The data set covers 6 point defects in crystals that contain oxygen. For each of them the table gives the outward shift of the neighbours and defect formation energy, calculated with SevenNet-0 in SevenNet 0.13.0.

| crystal | crystal structure | defect | mean outward shift of neighbours (Å) | defect formation energy (eV) |
|---|---|---|---|---|
| ZrHfO4 | Pc | Zr vacancy, cell of 23 atoms | 0.243 | 15.15 |
| AlGaIn2O6 | P-6m2 | In vacancy, cell of 29 atoms | 0.250 | 7.75 |
| TiO2 | Pnma | O vacancy (3-fold site), cell of 23 atoms | 0.115 | 5.34 |
| HfTi3O8 | P-4m2 | O vacancy (site 3 of 4), cell of 47 atoms | 0.115 | 5.15 |
| SiGeSnO6 | P1 | O vacancy (site 5 of 6), cell of 26 atoms | -0.257 | 4.40 |
| Zn3CdO4 | P3m1 | Cd vacancy, cell of 31 atoms | 0.057 | 4.15 |

On the whole, a higher defect formation energy goes with a larger outward shift of the neighbours in this table. The Zr vacancy in ZrHfO4 has a higher defect formation energy than the In vacancy in AlGaIn2O6 (15.15 eV against 7.75 eV), yet its outward shift of the neighbours is smaller (0.243 Å against 0.250 Å). I find the largest outward shift of the neighbours for the In vacancy in AlGaIn2O6 (0.250 Å) and the smallest outward shift of the neighbours for the O vacancy in SiGeSnO6 (-0.257 Å).

The defects are neutral, and their energies are for atoms exchanged with the pure elements.